Using CP2K 2026.2 with PBE, we calculated the minimum direct gap and electron affinity of 9 films with (100) faces that contain germanium. The table summarizes the values. All calculations used structures that had been relaxed beforehand with PBEsol.

| crystal | crystal structure | film | minimum direct gap (eV) | electron affinity (eV) |
|---|---|---|---|---|
| ZrGeO4(100) | I-4m2 | 5.7 Å | 2.76 | 3.67 |
| SiGe2Sn(100) | Pmn2_1 | 4.1 Å, H-capped | 1.97 | 3.04 |
| SiGe(100) | I-4m2 | 5.9 Å, H-capped | 1.49 | 3.24 |
| ZnGeN2(100) | Pna2_1 | 8.2 Å | 1.26 | 4.35 |
| Si3Ge(100) | C2/m | 12.7 Å, H-capped | 1.10 | 3.74 |
| SiGeSn(100) | Ima2 | 8.2 Å, H-capped | 0.96 | 3.56 |
| Si2GeC(100) | Pmn2_1 | 8.5 Å | 0.78 | 4.55 |
| Si3GeC2(100) | Imm2 | 6.2 Å | 0.60 | 4.83 |
| SiGe3Sn2(100) | Imm2 | 8.3 Å, H-capped | 0.49 | 3.93 |

The largest electron affinity in the table belongs to Si3GeC2(100) (4.83 eV), and the smallest belongs to SiGe2Sn(100) (3.04 eV). In most cases, a larger minimum direct gap goes together with a smaller electron affinity.

Comparing ZrGeO4(100) with SiGe(100) shows an exception. The minimum direct gap of ZrGeO4(100) is larger (2.76 eV against 1.49 eV), while its electron affinity is larger (3.67 eV against 3.24 eV). ZnGeN2(100) and SiGeSn(100) likewise go against the tendency. With a minimum direct gap of 1.26 eV, ZnGeN2(100) is above SiGeSn(100) at 0.96 eV. Even so, the electron affinity of ZnGeN2(100) is larger: 4.35 eV against 3.56 eV. The mean electron affinity is 3.51 eV for the 3 crystals that contain tin, and 4.06 eV for all the others.